# Work function and density of states near the Fermi level for a set of films with (001) faces

PBE calculations in GPAW gave the work function and density of states near the Fermi level listed here for 15 films with (001) faces.

\begin{tabular}{lrrrr}
\hline
crystal & crystal structure & film & work function (eV) & DOS within 0.2 eV of the Fermi level (states/eV per atom) \\
\hline
WO2(001) & rutile & 4.1 Å & 3.21 & 0.3 \\
Ta4V3Mo2C9(001) & – & 14 Å, Mo at the surface & 4.32 & 0.5 \\
PdSi(001) & Pnma & 6.2 Å & 4.55 & 0.5 \\
Ta2VC3(001) & Immm & 4.7 Å & 4.20 & 0.8 \\
FeB(001) & Cmcm & 8.8 Å & 4.96 & 0.8 \\
Ta3Si4Ge2(001) & C2 & 13.3 Å & 4.29 & 0.7 \\
VB(001) & Cmcm & 5.9 Å & 3.98 & 0.5 \\
ZrNi(001) & Cmcm & 12.2 Å & 3.86 & 0.9 \\
RuO2(001) & rutile & 9.4 Å & 4.46 & 0.5 \\
ScAg2(001) & – & 14 Å, Ag at the surface & 4.43 & 0.7 \\
Mn2As(001) & P4/nmm & 19.0 Å & 3.57 & 0.9 \\
Mn3AsP2(001) & – & 9 Å, As at the surface & 4.76 & 0.7 \\
Pt(001) & fcc & 17.9 Å & 5.64 & 1.9 \\
Ta3SiGe5(001) & C2 & 20.3 Å & 4.43 & 0.5 \\
TiRuSi(001) & Pnma & 7.2 Å & 3.62 & 1.1 \\
\hline
\end{tabular}

The largest work function belongs to Pt(001) (5.64 eV), the smallest to WO2(001) (3.21 eV). Here density of states near the Fermi level and work function vary without a clear connection.